Calculations with PET-OMat-S in UPET gave the volume per atom and density shown here for 12 crystals that contain palladium. Mean atomic mass: obtained from the formula, not computed.

| crystal | structure | volume per atom (Å³) | mean atomic mass (u) | density (g/cm³) |
|---|---|---|---|---|
| CoPdSn2 | P-3m1 | 18.9 | 101 | 8.857 |
| Al4PdIr | P4/mmm | 17.5 | 68 | 6.421 |
| PdMoSi | half-Heusler | 17.2 | 77 | 7.412 |
| AgAu2PdPt2 | Amm2 | 16.6 | 166 | 16.658 |
| Pd8PI | P-4 | 16.5 | 101 | 10.130 |
| Li2Cd2Pd3Pt9 | Fmm2 | 15.5 | 145 | 15.469 |
| Cr2Pd3Pt5 | Pm | 15.0 | 140 | 15.529 |
| PdSi | P4/nmm | 14.4 | 67 | 7.735 |
| CoNi2PdGe4 | Pm | 14.3 | 72 | 8.344 |
| Pd4C | Pm-3m | 14.0 | 88 | 10.371 |
| CoNiPd | P3m1 | 12.5 | 75 | 9.898 |
| Co3Pd | Imm2 | 12.1 | 71 | 9.722 |

Of all entries, AgAu2PdPt2 has the highest density, 16.658 g/cm³, and Al4PdIr the lowest density, 6.421 g/cm³. A higher mean atomic mass mostly goes with a higher density in this set. The tendency does not hold in every case. Compare PdMoSi and Co3Pd: the former has the higher mean atomic mass (77 u against 71 u), but its density is lower (7.412 g/cm³ against 9.722 g/cm³). Although the atoms of PdMoSi are heavier than those of Co3Pd, PdMoSi has the lower density, because its volume per atom of 17.2 Å³ exceeds the 12.1 Å³ of Co3Pd. Mean density: 15.885 g/cm³ for the 3 crystals that contain platinum, 8.766 g/cm³ for the rest.